### Computed volume per atom, band gap, minimum optical phonon frequency and density of states near the Fermi level of crystals of space group R-3m

SIESTA calculations at the PBEsol level provide the volume per atom, band gap, minimum optical phonon frequency and density of states near the Fermi level listed here for 10 crystals of space group R-3m.

```
crystal,volume per atom (Å³),band gap (eV),min. optical phonon at Γ (cm⁻¹),DOS within 0.2 eV of the Fermi level (states/eV per atom)
TiCu,13.8,0.00,114,1.1
Ag,16.9,0.00,62,0.3
Pd,14.5,0.00,84,2.2
Li2Zn4PdPt,13.3,0.00,80,0.3
InCu3O2,15.4,0.00,58,0.1
GaAuTe2,24.0,0.00,61,0.5
ZnPbTe2,28.3,0.00,44,0.2
CuRu,12.6,0.00,128,1.1
Li6ZnCd,16.1,0.00,67,0.4
Zn2TeSe,20.9,0.00,45,0.3
```

As a rule, a larger volume per atom goes with a lower minimum optical phonon frequency in this table, though not in every case. Compared with InCu3O2, Ag has the larger volume per atom (16.9 Å³ against 15.4 Å³), yet its minimum optical phonon frequency, at 62 cm⁻¹ against 58 cm⁻¹, is higher. Averaged over the 3 crystals that contain copper, the minimum optical phonon frequency is 100 cm⁻¹. For the rest it is 63 cm⁻¹.